For 18 point defects in crystals that contain molybdenum I calculated the gap between filled and empty levels, maximum shift of a host atom and outward shift of the neighbours with PBE+D3(BJ), using GPAW 26.7.0. The results are in the table.

| crystal | crystal structure | defect | gap between filled and empty levels (eV) | max. shift of a host atom (Å) | mean outward shift of neighbours (Å) |
|---|---|---|---|---|---|
| WMoSe4 | P-6m2 | Mo vacancy, −1.2% biaxial strain in the (0001) plane, cell of 23 atoms | 0.000 | 0.08 | −0.08 |
| W3MoS8 | P-6m2 | S vacancy (site 2 of 4), cell of 47 atoms | 0.398 | 0.05 | −0.05 |
| WMoSe2S2 | P-6m2 | S vacancy, −1.5% biaxial strain in the (0001) plane, cell of 23 atoms | 0.412 | 0.05 | −0.04 |
| W3MoSeS7 | P3m1 | S vacancy (site 7 of 7), cell of 47 atoms | 0.222 | 0.04 | −0.03 |
| Mo2SeS3 | P3m1 | S vacancy (site 3 of 3), cell of 23 atoms | 0.029 | 0.04 | −0.02 |
| WMo2S6 | Cm | Mo vacancy (site 1 of 2), cell of 26 atoms | 0.000 | 0.09 | −0.01 |
| WMoTeS3 | P3m1 | Mo-on-W antisite, cell of 24 atoms | 0.245 | 0.01 | 0.00 |
| W3MoSe8 | Pmm2 | Mo-on-W antisite (site 1 of 3), cell of 24 atoms | 0.785 | 0.01 | 0.00 |
| WMoS4 | P-6m2 | Mo-on-W antisite, cell of 24 atoms | 0.779 | 0.01 | 0.00 |
| W2Mo2Se3S5 | Pm | Mo-on-W antisite (next to 4 S and 2 Se), cell of 24 atoms | 0.764 | 0.01 | 0.00 |
| W2Mo2TeS7 | P3m1 | S vacancy (site 1 of 7), cell of 35 atoms | 0.000 | 0.08 | 0.00 |
| W2Mo2SeS7 | Pm | S-on-Mo antisite (next to 6 S), cell of 24 atoms | 0.026 | 0.06 | 0.02 |
| Mo4Se7S | P3m1 | Mo vacancy (site 1 of 4), cell of 35 atoms | 0.000 | 0.18 | 0.03 |
| Mo4Te2Se3S3 | Pm | Mo vacancy (site 1 of 4), cell of 23 atoms | 0.026 | 0.49 | 0.04 |
| Mo2TeSe3 | Pmn2_1 | Te-on-Se antisite (site 2 of 3), cell of 24 atoms | 0.630 | 0.07 | 0.04 |
| WMoSeS3 | P3m1 | Se-on-Mo antisite, cell of 24 atoms | 0.000 | 0.21 | 0.09 |
| Mo4TeSeS6 | Cm | S-on-Mo antisite (site 4 of 4), cell of 24 atoms | 0.038 | 0.31 | 0.10 |
| MoTeS | P3m1 | Mo vacancy (site 2 of 4), cell of 35 atoms | 0.000 | 0.28 | 0.17 |

- The 12 crystals that contain tungsten have a mean maximum shift of a host atom of 0.06 Å, the others one of 0.23 Å.
- Sorting by maximum shift of a host atom roughly reverses the order by gap between filled and empty levels, since larger maximum shifts of a host atom tend to come with smaller gaps between filled and empty levels.
- I note the S-on-Mo antisite in Mo4TeSeS6 against the Mo vacancy in WMoSe4 as an exception: the maximum shift of a host atom is 0.31 Å vs. 0.08 Å, so the maximum shift of a host atom of the S-on-Mo antisite in Mo4TeSeS6 is larger, while its gap between filled and empty levels, 0.038 eV, is larger than the 0.000 eV I get for the Mo vacancy in WMoSe4.